# Point defects in crystals that contain molybdenum compared by change in volume per atom and distance to the site's neighbours

We calculated the change in volume per atom and distance to the site's neighbours of 6 point defects in crystals that contain molybdenum with vdW-DF-C09, using SIESTA, and list them in the table.

| crystal | crystal structure | defect | change in volume (%) | mean distance to neighbours (Å) |
|---|---|---|---|---|
| Mo2SeS3 | P3m1 | 16.7% P | -1.05 | 2.4405 |
| VWMo2S8 | Pmm2 | 6.25% As | -0.04 | 2.5583 |
| Mo2TeSeS2 | P3m1 | I-doped, cell of 24 atoms | -0.25 | 2.7906 |
| WMoSe3S | P3m1 | P-doped, −2% biaxial strain in the (0001) plane, cell of 24 atoms | -1.65 | 2.4228 |
| VMoS4 | P-3m1 | 4.17% P | -0.43 | 2.3732 |
| Mo2TeSe2S | P3m1 | 25% Br | 1.16 | 2.7068 |

- The change in volume per atom and the distance to the site's neighbours largely go together: a larger change in volume per atom usually comes with a larger distance to the site's neighbours.
- VWMo2S8 with 6.25% As and I-doped Mo2TeSeS2 provide a counterexample. The change in volume per atom of VWMo2S8 with 6.25% As is larger (-0.04 % against -0.25 %), but the distance to the site's neighbours of VWMo2S8 with 6.25% As is smaller (2.5583 Å against 2.7906 Å).
- At 1.16 %, the change in volume per atom of Mo2TeSe2S with 25% Br is the largest in the table. At the other end stands P-doped WMoSe3S, whose change in volume per atom of -1.65 % is the smallest.